# Films with (100) faces and their calculated work function and density of states near the Fermi level

For 9 films with (100) faces, the work function and density of states near the Fermi level were obtained from PBE calculations carried out in SIESTA, and the results are compiled below. All calculations were carried out on structures previously relaxed with PBEsol.

```
crystal        crystal structure                    film  work function (eV)  DOS within 0.2 eV of the Fermi level (states/eV per atom)
Ta2NbC3(100)                C2/m                  20.0 Å                 3.4                                                      0.278
Cu2AgSn(100)              Pmn2_1                   4.4 Å                 4.5                                                      0.418
ScAu2(100)                I4/mmm                   7.0 Å                 3.5                                                      0.502
AuRhPb4(100)                I422                  10.4 Å                 3.6                                                      0.544
MoGe2(100)                  Pnma                   6.3 Å                 4.6                                                      0.623
CaMn2Ge2(100)             I4/mmm                   3.9 Å                 3.6                                                      0.679
LuOs2Si2(100)             I4/mmm                   6.2 Å                 4.2                                                      0.765
RuP(100)                    Pnma                   8.2 Å                 4.8                                                      0.785
Ni3Pd2(100)                    –  7 Å, Pd at the surface                 4.7                                                      1.639
```

Among the crystals listed, Ni3Pd2(100) exhibits the highest density of states near the Fermi level, at 1.639 states/eV per atom, while Ta2NbC3(100) exhibits the lowest, at 0.278 states/eV per atom. A higher density of states near the Fermi level is generally accompanied by a larger work function, although the trend is not strict. This tendency is not followed by CaMn2Ge2(100) and Cu2AgSn(100). Although the density of states near the Fermi level of CaMn2Ge2(100) is higher (0.679 states/eV per atom against 0.418 states/eV per atom), its work function of 3.6 eV is smaller than the 4.5 eV of Cu2AgSn(100).